**Maximum atomic spin moment and density of states near the Fermi level for zirconium-doped crystals**

The maximum atomic spin moment and density of states near the Fermi level below were calculated for 6 zirconium-doped crystals with PBE, using VASP.

| crystal | crystal structure | defect | max. spin moment of an atom (μB) | DOS within 0.4 eV of the Fermi level (states/eV per atom) |
|---|---|---|---|---|
| ErYFe4 | F-43m | Zr-doped, cell of 24 atoms | 2.45 | 1.4 |
| YFe2 | cubic Laves | Zr-doped, cell of 24 atoms | 1.95 | 0.9 |
| CrH2 | fluorite | Zr-doped, cell of 24 atoms | 1.47 | 0.6 |
| TiFeSb | half-Heusler | Zr-doped, cell of 24 atoms | 1.29 | 0.9 |
| VO2 | P4_2/mnm | Zr-doped, cell of 24 atoms | 1.14 | 0.5 |
| TiNbCo4 | F-43m | Zr-doped, cell of 24 atoms | 0.45 | 1.5 |

The highest density of states near the Fermi level belongs to Zr-doped TiNbCo4 (1.5 states/eV per atom), the lowest to Zr-doped VO2 (0.5 states/eV per atom). No clear link between maximum atomic spin moment and density of states near the Fermi level appears here.